Table of surface energy and density of states near the Fermi level for films with (100) faces

The table lists the surface energy and density of states near the Fermi level of 19 films with (100) faces, which we calculate with LDA in GPAW.

| crystal | crystal structure | film | surface energy (J/m²) | DOS within 0.2 eV of the Fermi level (states/eV per atom) |
|---|---|---|---|---|
| PdSe2(100) | Pa-3 | 6.2 Å | 0.42 | 0.25 |
| MgSn(100) | Pmmn | 8.9 Å | 0.70 | 0.46 |
| CaMoS2Cl(100) | I-4m2 | 5.7 Å | 0.71 | 0.46 |
| NaZn2Ga2(100) | I4/mmm | 5.9 Å | 0.77 | 0.41 |
| Ag3Sn(100) | Pmmn | 4.7 Å | 0.91 | 0.50 |
| InAu3(100) | Pmmn | 4.7 Å | 0.92 | 0.38 |
| TiNbO4(100) | Cmmm | 13.1 Å | 0.95 | 0.50 |
| NiIr2Si6(100) | Immm | 3.9 Å | 1.68 | 0.53 |
| Al5Co2(100) | C2/m | 11.1 Å | 1.73 | 0.55 |
| TiGe2(100) | Fddd | 7.4 Å | 1.94 | 0.84 |
| WO2(100) | rutile | 12.3 Å | 2.12 | 0.33 |
| NiGe(100) | Pnma | 7.9 Å | 2.20 | 0.55 |
| NbMoAs2(100) | Imm2 | 10.0 Å | 2.33 | 0.80 |
| MoSiGe(100) | Pmn2_1 | 5.0 Å | 2.34 | 0.61 |
| TiSi(100) | Pnma | 9.6 Å | 2.73 | 0.56 |
| LuNi2B2C(100) | I4/mmm | 5.1 Å | 2.77 | 0.49 |
| HfSi(100) | Pnma | 10.2 Å | 2.81 | 0.50 |
| Nb2W2Mo(100) | C2/m | 19.4 Å | 3.12 | 0.59 |
| WMo(100) | Cmmm | 6.3 Å | 4.07 | 1.25 |

Crystals with a higher density of states near the Fermi level mostly have a higher surface energy as well. The tendency does not hold for TiGe2(100) and HfSi(100). Although TiGe2(100) has the higher density of states near the Fermi level of the two, 0.84 states/eV per atom against 0.50 states/eV per atom, its surface energy of 1.94 J/m² is lower than the 2.81 J/m² of HfSi(100). Likewise, Ag3Sn(100) shows the higher density of states near the Fermi level (0.50 states/eV per atom, compared with 0.33 states/eV per atom for WO2(100)), while its surface energy is lower: 0.91 J/m² against 2.12 J/m² for WO2(100). The 5 crystals that contain molybdenum have a mean density of states near the Fermi level of 0.74 states/eV per atom, the others one of 0.49 states/eV per atom.